# Crystals of space group R3m: minimum direct gap and formation energy

For 9 crystals of space group R3m, we calculated the minimum direct gap and formation energy with r2SCAN as implemented in VASP.

| crystal | minimum direct gap (eV) | formation energy (eV/atom) |
|---|---|---|
| Si3Sn | 0.647 | 0.14 |
| SrZrO2 | 0.840 | -2.66 |
| Al5SbAsP3 | 1.097 | -0.57 |
| SiC3 | 3.541 | 0.39 |
| AlGa2InP4 | 1.322 | -0.51 |
| Ga4CdSb4S | 0.367 | -0.34 |
| Sc2CdO4 | 2.680 | -3.01 |
| Tl3Se3N | 0.388 | 0.05 |
| Al3GaAs3P | 1.853 | -0.61 |

The minimum direct gap does not follow the formation energy in any clear way here. Across the table, the formation energy spans from -3.01 eV/atom for Sc2CdO4 up to 0.39 eV/atom for SiC3.